Crystals of three elements and their effective hole mass, effective electron mass and band gap

This table collects calculated effective hole mass, effective electron mass and band gap for 14 crystals of three elements, obtained with PBEsol as implemented in VASP 6.6.1.

```
crystal    structure  hole mass (mₑ)  electron mass (mₑ)  band gap (eV)
Na5LiS6         Amm2            0.91                0.33          0.592
Rb3Mo2Cl9   P6_3/mmc            3.24                2.10          0.650
Mg3AsP         P-42m            0.60                0.30          0.768
Tl2TeS4         I4/m            0.68                0.32          0.831
TiSi6C7          R3m            0.81                1.10          0.858
Ga3As2P           Cc            0.12                0.05          0.873
BaMoS4        I4_1/a            1.08                1.48          0.964
Zn5CdS6          R3m            0.55                0.16          1.562
Mg2TeS         P-4m2            0.58                0.24          1.589
Rb4SiO4          P-1            4.29                0.42          2.721
Mg3Al2S6          R3            1.89                0.30          2.926
BaPS3         P2_1/c            1.28                1.24          3.056
Mg6ZnO7         R-3m            1.60                0.42          3.469
Li2HCl          R-3m            0.74                0.46          3.896
```

At 2.10 mₑ, the effective electron mass of Rb3Mo2Cl9 is the largest in the table, while Ga3As2P has the smallest, 0.05 mₑ. Crystals with a larger effective electron mass mostly have a larger effective hole mass as well.

One case against the tendency: Li2HCl, with a larger effective electron mass than Mg3Al2S6 (0.46 mₑ against 0.30 mₑ), has an effective hole mass of 0.74 mₑ, which is smaller than the 1.89 mₑ of Mg3Al2S6. An exception of the same kind is BaMoS4 compared with Rb4SiO4. Here BaMoS4 has the larger effective electron mass (1.48 mₑ against 0.42 mₑ for Rb4SiO4), and its effective hole mass is nevertheless smaller (1.08 mₑ against 4.29 mₑ).